The density of states near the Fermi level, maximum shift of a host atom and outward shift of the neighbours of point defects in crystals that contain oxygen

The table below lists the density of states near the Fermi level, maximum shift of a host atom and outward shift of the neighbours of 9 point defects in crystals that contain oxygen, all calculated at the PBE level with CP2K 2026.2.

| crystal | crystal structure | defect | DOS within 0.4 eV of the Fermi level (states/eV per atom) | max. shift of a host atom (Å) | mean outward shift of neighbours (Å) |
|---|---|---|---|---|---|
| SrCaRu2O6 | Amm2 | O vacancy (site 4 of 4), cell of 29 atoms | 0.712 | 0.17 | 0.0 |
| BaMoO3 | cubic perovskite | O vacancy, cell of 39 atoms | 0.455 | 0.03 | 0.0 |
| TiIrO4 | Cmmm | O vacancy (next to 2 Ir and 1 Ti), cell of 23 atoms | 0.432 | 0.09 | 0.0 |
| ReTcO6 | P4/mmm | Re-on-Tc antisite, cell of 32 atoms | 0.257 | 0.03 | 0.0 |
| CaCuO2 | P4/mmm | Cu vacancy, cell of 31 atoms | 0.222 | 0.12 | 0.1 |
| La2BiO2 | I4/mmm | Bi vacancy, cell of 24 atoms | 0.216 | 0.14 | 0.0 |
| CaTaO3 | cubic perovskite | O vacancy, cell of 39 atoms | 0.198 | 0.58 | -0.6 |
| Sr2CuO3 | Immm | Sr vacancy, cell of 29 atoms | 0.152 | 0.22 | 0.2 |
| Ba2TiTaO6 | P4/mmm | Ba vacancy, cell of 29 atoms | 0.144 | 0.22 | 0.0 |

A higher density of states near the Fermi level tends to go with a smaller maximum shift of a host atom in this table. Compare the O vacancy in SrCaRu2O6 with the Re-on-Tc antisite in ReTcO6. With 0.712 states/eV per atom against 0.257 states/eV per atom, the O vacancy in SrCaRu2O6 has a higher density of states near the Fermi level, yet its maximum shift of a host atom of 0.17 Å is larger than the 0.03 Å of the Re-on-Tc antisite in ReTcO6. The 3 crystals that contain calcium have a mean maximum shift of a host atom of 0.29 Å, the remainder one of 0.12 Å.